# Computed maximum shift of a host atom and outward shift of the neighbours of selected indium vacancies in crystals that contain nitrogen

This table collects calculated maximum shift of a host atom and outward shift of the neighbours for 11 indium vacancies in crystals that contain nitrogen, obtained with MACE-MPA-0 in MACE.

```
crystal,crystal structure,defect,max. shift of a host atom (Å),mean outward shift of neighbours (Å)
Sc2InN3,P-3m1,"In vacancy, cell of 23 atoms",0.11,0.107
ScInN2,R-3m,"In vacancy, cell of 27 atoms",0.14,0.136
YScInN3,Imm2,"In vacancy, cell of 29 atoms",0.15,0.136
ScAlIn2N4,R-3m,"In vacancy, cell of 31 atoms",0.16,0.110
InN,rock salt,"In vacancy, cell of 31 atoms",0.16,0.163
Sc3In2N5,C2/m,"In vacancy, cell of 29 atoms",0.17,0.135
AlGaIn2N4,I-4,"In vacancy (site 1 of 2), +1.5% biaxial strain in the (001) plane, cell of 31 atoms",0.17,0.112
GaInN2,P-4m2,"In vacancy, cell of 31 atoms",0.21,0.058
Al2GaInN4,Pm,"In vacancy, cell of 31 atoms",0.24,0.060
InAlN2,Cm,"In vacancy, +1% biaxial strain in the (10-10) plane, cell of 31 atoms",0.27,0.018
In3SbAsN,P3m1,"In vacancy (next to 1 As and 3 Sb), cell of 23 atoms",0.55,-0.488
```

The outward shift of the neighbours ranges from -0.488 Å for the In vacancy in In3SbAsN to 0.163 Å for the In vacancy in InN. Crystals with a larger maximum shift of a host atom mostly have a smaller outward shift of the neighbours. The tendency does not hold for the In vacancy in InN and the In vacancy in Sc2InN3. Although the maximum shift of a host atom of the In vacancy in InN is larger (0.16 Å against 0.11 Å), its outward shift of the neighbours is larger (0.163 Å against 0.107 Å). Likewise, the In vacancy in Sc3In2N5 has a larger maximum shift of a host atom than the In vacancy in ScAlIn2N4 (0.17 Å and 0.16 Å), while its outward shift of the neighbours is larger, with 0.135 Å compared with 0.110 Å.